**Calculated change in volume per atom, density of states near the Fermi level and distance to the site's neighbours of boron-doped crystals**

Each of the 14 boron-doped crystals below appears with its change in volume per atom, density of states near the Fermi level and distance to the site's neighbours, computed with PBEsol in VASP 6.6.1.

<table>
<tr><th>crystal</th><th>crystal structure</th><th>defect</th><th>change in volume (%)</th><th>DOS within 0.4 eV of the Fermi level (states/eV per atom)</th><th>mean distance to neighbours (Å)</th></tr>
<tr><td>SiC</td><td>Pm</td><td>B-doped, cell of 24 atoms</td><td>1.1</td><td>0.05</td><td>1.9360</td></tr>
<tr><td>Si3C</td><td>Pmn2_1</td><td>B-doped, cell of 32 atoms</td><td>0.8</td><td>0.14</td><td>2.0017</td></tr>
<tr><td>Si8GeC3</td><td>P3m1</td><td>B-doped, cell of 36 atoms</td><td>0.9</td><td>0.18</td><td>2.0532</td></tr>
<tr><td>Si2GeC</td><td>P3m1</td><td>B-doped, cell of 36 atoms</td><td>0.8</td><td>0.20</td><td>2.0590</td></tr>
<tr><td>Ti2CN</td><td>R-3m</td><td>B-doped, cell of 28 atoms</td><td>0.8</td><td>0.28</td><td>2.1603</td></tr>
<tr><td>Ta2C</td><td>CdI2 type</td><td>B-doped, cell of 27 atoms</td><td>0.5</td><td>0.31</td><td>2.2070</td></tr>
<tr><td>HfWC</td><td>P3m1</td><td>B-doped, cell of 27 atoms</td><td>0.5</td><td>0.51</td><td>2.2229</td></tr>
<tr><td>Ta2NbC3</td><td>I4/mmm</td><td>B-doped, cell of 30 atoms</td><td>0.5</td><td>0.31</td><td>2.2351</td></tr>
<tr><td>NbC</td><td>rock salt</td><td>B-doped, cell of 32 atoms</td><td>0.5</td><td>0.36</td><td>2.2513</td></tr>
<tr><td>HfTa4NbC6</td><td>P2/m</td><td>B-doped, cell of 24 atoms</td><td>0.7</td><td>0.31</td><td>2.2515</td></tr>
<tr><td>Nb2AsC</td><td>P6_3/mmc</td><td>B-doped, cell of 32 atoms</td><td>0.5</td><td>0.34</td><td>2.2553</td></tr>
<tr><td>Zr3CN2</td><td>P-6m2</td><td>B-doped, cell of 36 atoms</td><td>0.6</td><td>0.27</td><td>2.3433</td></tr>
<tr><td>Zr4C3N</td><td>R-3m</td><td>B-doped, cell of 32 atoms</td><td>1.0</td><td>0.17</td><td>2.3598</td></tr>
<tr><td>ZrNiP2</td><td>P4/nmm</td><td>B-doped, cell of 32 atoms</td><td>-1.4</td><td>0.59</td><td>2.5160</td></tr>
</table>

Crystals with a higher density of states near the Fermi level mostly have a smaller change in volume per atom. This does not hold for B-doped Si8GeC3 and B-doped Si3C. The density of states near the Fermi level of B-doped Si8GeC3 is higher (0.18 states/eV per atom against 0.14 states/eV per atom), while its change in volume per atom is larger (0.9 % against 0.8 %). The 4 crystals that contain silicon have a mean density of states near the Fermi level of 0.14 states/eV per atom, while the others average 0.35 states/eV per atom. Among these crystals, the highest density of states near the Fermi level belongs to B-doped ZrNiP2, at 0.59 states/eV per atom, and the lowest to B-doped SiC, at 0.05 states/eV per atom.